We calculate the degree of spin polarisation near the Fermi level, Fermi velocity and density of states near the Fermi level of 9 crystals that contain cobalt. We use TPSS and run the calculations in VASP. The table below shows the results. All structures are first relaxed with PBEsol. Only then do we compute the values. No calculation gives the mean atomic mass. We take it from the formula.

| crystal | structure | degree of spin polarisation (%) | mean Fermi velocity (×10⁵ m/s) | DOS within 0.2 eV of the Fermi level (states/eV per atom) | mean atomic mass (u) |
|---|---|---|---|---|---|
| CoCu2 | CdI2 type | 49 | 4.57 | 0.6 | 62.01 |
| Fe2CoPd | Cmmm | 66 | 3.17 | 0.8 | 69.26 |
| Fe2CoNi | Cmmm | 54 | 3.02 | 0.9 | 57.33 |
| Co2NiCu | I4/mmm | 71 | 2.84 | 1.0 | 60.03 |
| MnCo3 | Cu3Au type | 43 | 2.78 | 1.3 | 57.93 |
| InCo2Ni | I4/mmm | 71 | 2.56 | 1.1 | 72.84 |
| FeCo3 | Pmm2 | 66 | 2.34 | 1.1 | 58.16 |
| FeCo | WC type | 34 | 2.23 | 1.9 | 57.39 |
| CoHgO2 | R3m | 70 | 2.18 | 0.3 | 72.88 |

The degree of spin polarisation near the Fermi level of Co2NiCu is 71 %. The degree of spin polarisation near the Fermi level of CoHgO2 is 70 %, nearly the same. Yet the mean atomic mass is 60.03 u for Co2NiCu and 72.88 u for CoHgO2. The degree of spin polarisation near the Fermi level and the mean atomic mass tend to rise together. A higher degree of spin polarisation near the Fermi level usually goes with a higher mean atomic mass. MnCo3 has a degree of spin polarisation near the Fermi level of 43 % and a mean atomic mass of 57.93 u. Fe2CoNi has a higher degree of spin polarisation near the Fermi level, 54 %. Its mean atomic mass, 57.33 u, is nonetheless lower. This pair goes against the trend.